### Crystals that contain aluminium: reflectance at 589 nm, refractive index at 193 nm, extinction coefficient at 589 nm and mean nearest-neighbour distance

The table lists reflectance at 589 nm, refractive index at 193 nm, extinction coefficient at 589 nm and mean nearest-neighbour distance for 13 crystals that contain aluminium, calculated with PBEsol in GPAW 26.7.0.

```
crystal             structure  reflectance at 589 nm (%)  refractive index at 193 nm  extinction coefficient at 589 nm  mean nearest-neighbour distance (Å)
Al2TeS2                I4_1md                       23.7                       1.964                               0.0                                2.339
LaAlO3       cubic perovskite                       15.0                       2.554                               0.0                                2.047
AlAgO2                   R-3m                       21.4                       0.903                               0.0                                1.967
ScAl2Ag3O6               C2/m                       22.0                       1.333                               0.0                                1.981
Al3B3SbP2N3              P31m                       29.8                       2.721                               0.1                                1.794
AlGaTeSeS                  Cc                       27.8                       1.840                               0.1                                2.380
AlCuS2                    R3m                       27.5                       2.312                               0.4                                2.233
AlGaSbAs                 Pmm2                       40.6                       0.839                               1.1                                2.528
AlGaCu2Se4                I-4                       34.1                       2.225                               1.2                                2.402
Mn4Al5Co               P4/mmm                       48.7                       2.291                               2.7                                2.536
AlInTe2                  Pnma                       50.5                       1.018                               2.8                                2.750
Lu5YAl2N2              I4/mmm                       57.6                       1.320                               3.5                                2.485
LuY2AlN                P4/mmm                       58.0                       1.259                               3.6                                2.521
```

Reflectance at 589 nm ranges from 15.0 % for LaAlO3 to 58.0 % for LuY2AlN. The table shows a tendency toward a higher reflectance at 589 nm in crystals with a higher extinction coefficient at 589 nm. AlCuS2 and Al3B3SbP2N3 depart from this. The extinction coefficient at 589 nm of AlCuS2 is higher (0.4 against 0.1), but its reflectance at 589 nm is lower (27.5 % against 29.8 %). Mean reflectance at 589 nm: 19.5 % for the 3 crystals that contain oxygen, 39.8 % for the rest.